Here are the calculated band gap and mean nearest-neighbour distance for 13 sheets that contain zirconium, obtained with GFN1-xTB in tblite 0.8.0.

| crystal | band gap (eV) | mean nearest-neighbour distance (Å) |
|---|---|---|
| ZrTiWS6 | 0.00 | 2.42 |
| ZrPt3SeS7 | 0.99 | 2.45 |
| Zr2Pt2SeS7 | 0.67 | 2.47 |
| ZrPt2Se2S4 | 0.95 | 2.49 |
| Zr2W2TeSeS6 | 0.16 | 2.49 |
| Zr3TiSe4S4 | 0.38 | 2.51 |
| ZrTi2SnSe8 | 0.00 | 2.52 |
| Zr2PtSe2S4 | 0.77 | 2.52 |
| ZrTi2Se6 | 0.00 | 2.53 |
| Zr4SeS7 | 1.02 | 2.55 |
| ZrW2MoSe8 | 0.23 | 2.56 |
| Zr3Se5S | 0.70 | 2.62 |
| ZrSe2 | 0.68 | 2.67 |

Sorting by band gap does not sort the mean nearest-neighbour distance in any recognizable way. ZrSe2 has the largest mean nearest-neighbour distance in the table (2.67 Å). The smallest mean nearest-neighbour distance belongs to ZrTiWS6 (2.42 Å).